Table of mean nearest-neighbour distance and work function for films that contain silver

Using VASP 6.6.1 and PBE, we obtained the mean nearest-neighbour distance and work function of 18 films that contain silver, listed in the table that follows.

```
crystal          crystal structure                     film  mean nearest-neighbour distance (Å)  work function (eV)
Ag3Au2(001)                      –  10 Å, Au at the surface                               2.9140                4.96
Zn3Ag(11-20)                 P-6m2                    8.6 Å                               2.6422                4.22
MgNi2AgGe2(100)             Pmn2_1                    4.0 Å                               2.4397                4.11
Al2GaAg2(001)                    –  10 Å, Ga at the surface                               2.7003                4.17
Mg3Al3Ag2(100)                   –  10 Å, Mg at the surface                               2.7884                3.86
ScAg2(100)                  I4/mmm                    7.1 Å                               2.8560                3.60
InAg(100)                     C2/m                    7.2 Å                               2.9865                4.14
Ag2Mo3(001)                      –   8 Å, Ag at the surface                               2.7812                4.39
AgAu(11-20)                      –   9 Å, Ag at the surface                               2.8437                4.56
Al2AgPd(110)               Heusler                   11.1 Å                               2.6454                4.55
Mg3Ag3Au2(0001)                  –  10 Å, Mg at the surface                               2.8839                4.15
Ag2Au(10-11)             CdI2 type                    4.8 Å                               2.9167                4.87
Sr2AgO4(001)                I4/mmm                   12.5 Å                               2.1897                4.10
Ag2Rh(0001)                      –  14 Å, Rh at the surface                               2.8582                5.31
AgSe(110)              zinc blende                    8.4 Å                               2.5130                5.68
InAg3(100)                    C2/m                   10.1 Å                               2.9193                4.12
Al2InAg3(100)                    –   7 Å, Al at the surface                               2.8575                4.39
Ag3Au(11-20)                  R-3m                    8.8 Å                               2.8536                4.38
```

The mean nearest-neighbour distance and the work function do not appear to be related in any systematic way here. InAg(100) has the largest mean nearest-neighbour distance in the table, at 2.9865 Å, and Sr2AgO4(001) has the smallest mean nearest-neighbour distance, at 2.1897 Å.